Here 11 crystals that contain aluminium are set out with their density, formation energy and mean nearest-neighbour distance. None of these figures is measured: each was computed with LDA in CP2K. As a rule, volumes from LDA come out a little smaller than measured ones, which makes the densities slightly too high.

```
crystal	structure	density (g/cm³)	formation energy (eV/atom)	mean nearest-neighbour distance (Å)
AlBPN	I2_12_12_1	3.1	-0.64	1.792
ScAlO3	Cm	3.8	-3.51	1.874
Al2GaAs2N5	R3m	4.5	-0.47	1.920
ScAlIn2O6	Cm	5.7	-2.58	1.966
Al4AsP3	R3m	2.8	-0.60	2.359
Al8CoNi3	P4/mmm	4.4	-0.42	2.401
AlNi	Pnma	6.2	-0.61	2.409
AlGaSbP	R3m	4.3	-0.24	2.424
Al2In2BiP3	Amm2	4.9	-0.23	2.455
AlNi3	Cu3Au type	8.0	-0.49	2.458
TiAl3	I4/mmm	3.6	-0.44	2.664
```

Crystals with a higher formation energy tend, on the whole, to have a larger mean nearest-neighbour distance as well. Compare Al2GaAs2N5 with AlNi: Al2GaAs2N5 has the higher formation energy, -0.47 eV/atom as against -0.61 eV/atom, and yet its mean nearest-neighbour distance (1.920 Å) is smaller than that of AlNi (2.409 Å). Likewise, Al8CoNi3 has a higher formation energy than AlNi3 (-0.42 eV/atom and -0.49 eV/atom respectively), while its mean nearest-neighbour distance is smaller (2.401 Å and 2.458 Å). Of all the crystals listed, Al2In2BiP3 has the highest formation energy (-0.23 eV/atom) and ScAlO3 the lowest (-3.51 eV/atom).